For 8 crystals of three elements, the longitudinal speed of sound and effective electron mass were calculated with WC in SIESTA, and the results are collected in the following table.

| crystal | longitudinal speed of sound (km/s) | electron mass (mₑ) |
|---|---|---|
| KNa3O2 (Pn-3m) | 5.2 | 0.336 |
| Cs2IBr (Heusler) | 2.3 | 0.278 |
| MgZnS2 (P3m1) | 5.6 | 0.193 |
| MgSiAs2 (I-42d) | 5.2 | 0.338 |
| CaMg2Bi2 (P-3m1) | 3.6 | 0.043 |
| Cs2BrCl (Heusler) | 2.9 | 0.319 |
| KNa2Cl3 (Immm) | 4.2 | 0.415 |
| ZrRuTe (half-Heusler) | 5.3 | 0.371 |

For these crystals, knowledge of the longitudinal speed of sound gives no clear indication of the effective electron mass. The 3 crystals that contain magnesium have a mean effective electron mass of 0.191 mₑ, while the mean for the remaining crystals is 0.344 mₑ.